**Summary of computed volume per atom, elastic constant C13 and bulk modulus for crystals that contain titanium**

For 13 crystals that contain titanium, the volume per atom, elastic constant C13 and bulk modulus were calculated with r2SCAN using VASP. The results are given in the table below.

| crystal | volume per atom (Å³) | C13 (GPa) | bulk modulus (GPa) |
|---|---|---|---|
| TiNbB4 (P6/mmm) | 8.87 | 140 | 278.25 |
| HfTiC2 (P4/mmm) | 11.40 | 115 | 252.20 |
| TiO2 (I4_1/amd) | 11.47 | 151 | 197.33 |
| TiWSiC3 (P3m1) | 12.13 | 126 | 210.77 |
| PbTiO3 (P4mm) | 12.87 | 72 | 70.39 |
| Ti2Co3Ir3 (R-3m) | 12.98 | 140 | 274.51 |
| ZrTiPb2O6 (P4/mmm) | 13.37 | 107 | 183.04 |
| TiCdN2 (I-42d) | 13.95 | 131 | 150.71 |
| BaTiF6 (R-3m) | 14.26 | 27 | 59.21 |
| Ti3Pd5 (P4/mmm) | 15.40 | 133 | 177.48 |
| TiTaSi2 (P4/mmm) | 16.70 | 51 | 143.63 |
| TiAs (P6_3/mmc) | 17.30 | 93 | 127.03 |
| TiO2 (P6_222) | 19.79 | 74 | 82.69 |

- When the crystals were compared pairwise, the one with the higher elastic constant C13 usually also had the higher bulk modulus.
- For Ti3Pd5 and HfTiC2, the relation was reversed: Ti3Pd5 had the higher elastic constant C13 (133 GPa, compared with 115 GPa), yet its bulk modulus (177.48 GPa) was lower than that of HfTiC2 (252.20 GPa).
- A further exception was found for TiCdN2 and ZrTiPb2O6. Although the elastic constant C13 of TiCdN2 was higher (131 GPa vs. 107 GPa), its bulk modulus of 150.71 GPa was lower than the 183.04 GPa of ZrTiPb2O6.
- Of the crystals in the table, TiNbB4 had the highest bulk modulus (278.25 GPa) and BaTiF6 the lowest bulk modulus (59.21 GPa).